**Minimum direct gap, ionisation energy and electron affinity of films that contain oxygen**

The minimum direct gap, ionisation energy and electron affinity in the following table were computed in VASP 6.6.1 with LAK, for 10 films that contain oxygen. These values were computed on structures that had already been relaxed with PBEsol.

\begin{tabular}{lrrrrr}
\hline
crystal & crystal structure & film & minimum direct gap (eV) & ionisation energy (eV) & electron affinity (eV) \\
\hline
KSbO2(001) & C2/c & 6.9 Å & 2.4 & 4.641 & 2.30 \\
ZrTiO4(010) & P2/c & 15.4 Å & 3.9 & 8.408 & 4.69 \\
LiAlO2(001) & P4\_12\_12 & 7.8 Å & 4.3 & 6.668 & 2.32 \\
Ta2O5(010) & Pmmn & 19.5 Å & 2.5 & 5.894 & 4.36 \\
InAgO2(11-20) & R-3m & 9.9 Å & 0.9 & 5.269 & 4.36 \\
SrLaGaO4(100) & I4mm & 7.7 Å & 3.4 & 4.825 & 1.47 \\
Y2ScAlO6(11-20) & P-6m2 & 5.3 Å & 3.4 & 5.129 & 1.78 \\
Rb3Sr3C3S2O7F3(11-20) & – & 8 Å, S at the surface & 3.5 & 5.568 & 2.08 \\
ZrHfO4(010) & Pmmn & 7.1 Å & 4.1 & 6.164 & 2.09 \\
ZrO2(100) & P4\_2/nmc & 9.0 Å & 3.6 & 5.420 & 1.87 \\
\hline
\end{tabular}

The lowest ionisation energy belongs to KSbO2(001), at 4.641 eV. The highest belongs to ZrTiO4(010), at 8.408 eV. There is a general tendency for the ionisation energy and the minimum direct gap to rise together, though not in every case. This does not hold for Ta2O5(010) and ZrO2(100). Although Ta2O5(010) has a higher ionisation energy, 5.894 eV against 5.420 eV, its minimum direct gap of 2.5 eV is smaller than the 3.6 eV of ZrO2(100). Taking the 3 crystals that contain zirconium on their own, their ionisation energy averages 6.664 eV, against 5.428 eV for the rest.